The table below lists the shear modulus and lattice parameter c of 15 crystals of space group C222 that contain oxygen. All values were calculated with MACE-MPA-0 in MACE 0.3.16.

```
crystal	shear modulus (GPa)	c (Å)
Zr3TiO8	38.7	5.67
Sc2TaNbO8	48.8	5.60
TaNbCr2O8	63.2	5.58
Zr2TiSnO8	38.1	5.65
Hf2TiWO8	44.2	5.64
Zr3HfO8	35.0	5.75
TiSn3O8	49.8	5.61
HfSiGe2O8	78.8	5.31
Hf2TiRuO8	50.0	5.63
ZrGe2SnO8	54.9	5.52
Ge3Sn9O16	20.5	6.05
HfGe2SnO8	61.1	5.49
ZrHf3O8	42.6	5.70
ZrHf2NbO8	43.1	5.77
Sn9Pb3O16	15.0	6.55
```

Of all crystals in the table, HfSiGe2O8 has the highest shear modulus, at 78.8 GPa, and Sn9Pb3O16 the lowest, at 15.0 GPa. As a rule, where the shear modulus is higher, the lattice parameter c is smaller. ZrHf2NbO8 and Zr2TiSnO8 go against this tendency: ZrHf2NbO8 has the higher shear modulus (43.1 GPa against 38.1 GPa), yet its lattice parameter c is larger, 5.77 Å against 5.65 Å. Another case of this kind involves Hf2TiRuO8 and Sc2TaNbO8. Although Hf2TiRuO8 has the higher shear modulus of the two, 50.0 GPa compared with 48.8 GPa, its lattice parameter c of 5.63 Å is larger than the value of 5.60 Å found for Sc2TaNbO8.